Density of states near the Fermi level, change in volume per atom and distance to the site's neighbours for a set of point defects in crystals that contain nickel

We calculated the density of states near the Fermi level, change in volume per atom and distance to the site's neighbours of 8 point defects in crystals that contain nickel with r2SCAN. The runs were done in VASP 6.6.1. The table shows the results.

```
crystal     crystal structure                      defect  DOS within 0.4 eV of the Fermi level (states/eV per atom)  change in volume (%)  mean distance to neighbours (Å)
YNi4B                  P6/mmm                      25% Sc                                                      0.535                -1.513                             2.83
NiCuSb2                 P-3m1                    11.1% Al                                                      0.378                 1.937                             2.71
NiSbS                   P2_13                    12.5% Pb                                                      0.454                 0.435                             2.65
NiPt3Si4                   Pm                    6.25% As                                                      0.276                 1.052                             2.63
Ni3Sn                P6_3/mmc  Al-doped, cell of 24 atoms                                                      0.733                -2.025                             2.56
NiSi                    P2_13                      25% Al                                                      0.370                11.345                             2.52
CoNi2PtSi4                 Pm                    6.25% Ga                                                      0.276                 0.604                             2.51
CoNiPdSi6                P3m1  Pt-doped, cell of 36 atoms                                                      0.170                 1.838                             2.47
```

The density of states near the Fermi level ranges from 0.170 states/eV per atom for Pt-doped CoNiPdSi6 to 0.733 states/eV per atom for Al-doped Ni3Sn. Crystals with a larger distance to the site's neighbours mostly have a higher density of states near the Fermi level. The tendency does not hold for NiCuSb2 with 11.1% Al and Al-doped Ni3Sn. The distance to the site's neighbours of NiCuSb2 with 11.1% Al is larger (2.71 Å, against 2.56 Å for Al-doped Ni3Sn). Its density of states near the Fermi level is lower (0.378 states/eV per atom, against 0.733 states/eV per atom). The mean density of states near the Fermi level is 0.273 states/eV per atom for the crystals that contain silicon. There are 4 of them. The mean for all other crystals is 0.525 states/eV per atom.